### Films with (100) faces and their work function, density of states near the Fermi level and maximum atomic spin moment

The work function, density of states near the Fermi level and maximum atomic spin moment of 14 films with (100) faces were calculated with PBE in SIESTA 5.4.2, and the results are collected in the following table. The crystal structures used here had previously been relaxed with PBEsol.

| crystal | crystal structure | film | work function (eV) | DOS within 0.2 eV of the Fermi level (states/eV per atom) | max. spin moment of an atom (μB) |
|---|---|---|---|---|---|
| CaRuO3(100) | Pnma | 11.1 Å | 4.429 | 0.58 | 1.213 |
| NbVO4(100) | I-4m2 | 5.8 Å | 3.911 | 0.26 | 1.417 |
| Co6Ir(100) | C2/m | 12.4 Å | 4.319 | 1.15 | 1.824 |
| Co2PtIr(100) | I-4m2 | 7.3 Å | 4.687 | 1.52 | 1.869 |
| CoNiCu(100) | I4mm | 6.2 Å | 4.212 | 1.09 | 1.908 |
| CrO2(100) | P4_2/mnm | 4.4 Å | 5.637 | 0.32 | 2.048 |
| FeCo4(100) | C2/m | 10.7 Å | 4.235 | 0.96 | 2.701 |
| FeNi3(100) | Pmmn | 6.0 Å | 4.736 | 1.15 | 2.992 |
| FeCo(100) | Cmmm | 8.3 Å | 3.672 | 1.01 | 2.998 |
| Fe3Co2Ni(100) | Cmmm | 3.8 Å | 4.408 | 0.88 | 3.001 |
| CaMnBi2(100) | P4/nmm | 6.8 Å | 3.310 | 0.68 | 3.082 |
| MnAs(100) | Pnma | 5.4 Å | 4.551 | 0.66 | 3.326 |
| MnFeNi2(100) | I-4m2 | 5.2 Å | 4.358 | 1.10 | 3.834 |
| MnFeCo(100) | Fmm2 | 6.8 Å | 3.527 | 1.27 | 3.867 |

The work function shows no systematic dependence on the maximum atomic spin moment for these crystals.